**Calculated maximum atomic spin moment, Fermi velocity and degree of spin polarisation near the Fermi level for crystals that contain palladium**

For 11 crystals that contain palladium we have calculated the maximum atomic spin moment, Fermi velocity and degree of spin polarisation near the Fermi level with revTPSS, using VASP, and the results are collected in the following table. Before these calculations were made, the crystal structures had been relaxed with a different method, PBEsol.

```
crystal   structure  max. spin moment of an atom (μB)  mean Fermi velocity (×10⁵ m/s)  degree of spin polarisation (%)
CoNiPd2        P3m1                             1.947                             2.9                            68.00
Ni3Pd          Cmmm                             0.755                             2.6                            77.69
CoNiPd         I4mm                             1.978                             2.4                            76.78
MnInNiPd      F-43m                             3.740                             5.9                            28.95
FeCoNiPd       Pmmm                             2.913                             4.1                            44.93
Ni3Pd          Pmmm                             0.741                             2.4                            78.16
NiPd           R-3m                             0.808                             3.2                            73.40
TiCu2Pd      P4/mmm                             0.739                             2.1                            29.00
Co2PdPt        Pmmm                             1.911                             3.5                            63.75
MnNiPdGe      F-43m                             3.633                             5.2                            15.82
FeCoPd         Imm2                             2.801                             2.7                            72.60
```

Of the crystals in the table, MnInNiPd has the highest Fermi velocity, 5.9 ×10⁵ m/s, and TiCu2Pd the lowest, 2.1 ×10⁵ m/s. The table suggests that the maximum atomic spin moment generally follows the Fermi velocity: crystals whose Fermi velocity is higher mostly have a maximum atomic spin moment that is larger too. NiPd is one case that doesn't fit. Its Fermi velocity of 3.2 ×10⁵ m/s is higher than the 2.4 ×10⁵ m/s of CoNiPd. Its maximum atomic spin moment of 0.808 μB is smaller than the 1.978 μB of CoNiPd.